Calculated density and volume per atom of crystals that contain tellurium

For 18 crystals that contain tellurium, the table shows density and volume per atom. These are results of Stillinger-Weber calculations run in LAMMPS 22 Jul 2025.

```
crystal        structure  density (g/cm³)  volume per atom (Å³)
Zn8TeS7             P3m1             4.30                  21.1
Zn7Te2Se2S3         Imm2             4.94                  23.2
Zn4Cd4TeSeS6        Fmm2             4.88                  23.6
Zn3Hg3TeS5          P3m1             6.33                  23.8
Zn6Te3SeS2         P-4m2             5.15                  24.7
Zn7HgTe2Se6         Amm2             5.79                  24.9
Zn2Cd2TeSe3         Pmm2             5.63                  26.6
Cd4TeS3               Cm             5.19                  26.9
Cd4Hg4TeSe4S3        R3m             6.76                  27.5
Zn2HgTe2Se         I-4m2             6.58                  28.0
Zn2CdHgTe2Se2       Pmm2             6.35                  28.0
ZnHg3Te2Se2           Pm             7.66                  29.3
CdHgTeSe            Pmm2             7.01                  30.8
Zn2CdHgTe4          P3m1             6.40                  31.0
ZnCdTe2               Cm             5.79                  31.0
Hg3Te2Se           I-4m2             8.15                  31.8
Cd6Hg2Te6SeS         R3m             6.35                  31.9
Cd2HgTe3              Pm             6.60                  33.9
```

On the whole, the volume per atom is larger where the density is higher. One exception: Cd4Hg4TeSe4S3 has a higher density than ZnCdTe2, 6.76 g/cm³ against 5.79 g/cm³, but a smaller volume per atom, 27.5 Å³ against 31.0 Å³. Density is mean atomic mass over volume per atom. Taking the mass in u and the volume in Å³, the quotient times 1.6605 is the density in g/cm³. For Zn2HgTe2Se and Cd2HgTe3 the density is nearly equal, 6.58 g/cm³ against 6.60 g/cm³, whilst the volume per atom is 28.0 Å³ against 33.9 Å³. Cd2HgTe3 has the largest volume per atom in the table, at 33.9 Å³, and Zn8TeS7 the smallest, at 21.1 Å³. Mean volume per atom: 26.3 Å³ for the 12 crystals that contain zinc, 30.5 Å³ for the rest.